The table below lists the electron affinity and minimum direct gap of 12 films with (001) faces, all calculated with r2SCAN in VASP. Structures were not relaxed in these runs but taken from a prior relaxation with PBEsol.

```json
[
  {"crystal": "Pb3SeS2(001)", "crystal structure": "Immm", "film": "19.0 Å", "electron affinity (eV)": 4.0, "minimum direct gap (eV)": 0.311},
  {"crystal": "PbTe(001)", "crystal structure": "rock salt", "film": "9.7 Å", "electron affinity (eV)": 3.6, "minimum direct gap (eV)": 1.011},
  {"crystal": "Si3Ge(001)", "crystal structure": "P2/m", "film": "6.7 Å, H-capped", "electron affinity (eV)": 3.5, "minimum direct gap (eV)": 1.278},
  {"crystal": "Sc2GaN3(001)", "crystal structure": "I4/mmm", "film": "13.2 Å", "electron affinity (eV)": 2.9, "minimum direct gap (eV)": 0.660},
  {"crystal": "CaTe(001)", "crystal structure": "rock salt", "film": "9.4 Å", "electron affinity (eV)": 2.7, "minimum direct gap (eV)": 2.130},
  {"crystal": "SnF2(001)", "crystal structure": "P4_12_12", "film": "10.2 Å", "electron affinity (eV)": 2.5, "minimum direct gap (eV)": 3.214},
  {"crystal": "MgS(001)", "crystal structure": "rock salt", "film": "10.4 Å", "electron affinity (eV)": 2.2, "minimum direct gap (eV)": 4.037},
  {"crystal": "SrS(001)", "crystal structure": "rock salt", "film": "17.9 Å", "electron affinity (eV)": 1.9, "minimum direct gap (eV)": 2.817},
  {"crystal": "ZrO2(001)", "crystal structure": "rutile", "film": "4.8 Å", "electron affinity (eV)": 1.8, "minimum direct gap (eV)": 3.022},
  {"crystal": "NaBr(001)", "crystal structure": "rock salt", "film": "14.8 Å", "electron affinity (eV)": 1.6, "minimum direct gap (eV)": 5.091},
  {"crystal": "MgF2(001)", "crystal structure": "rutile", "film": "7.6 Å", "electron affinity (eV)": 1.4, "minimum direct gap (eV)": 6.880},
  {"crystal": "CsI(001)", "crystal structure": "rock salt", "film": "11.4 Å", "electron affinity (eV)": 1.1, "minimum direct gap (eV)": 4.626}
]
```

Of all the entries, MgF2(001) comes out with the largest minimum direct gap (6.880 eV) and Pb3SeS2(001) with the smallest minimum direct gap (0.311 eV). A larger electron affinity tends to go with a smaller minimum direct gap, although not in every case. This does not hold for SnF2(001) and SrS(001). The electron affinity of SnF2(001) is larger (2.5 eV against 1.9 eV), but its minimum direct gap of 3.214 eV is larger than the 2.817 eV of SrS(001).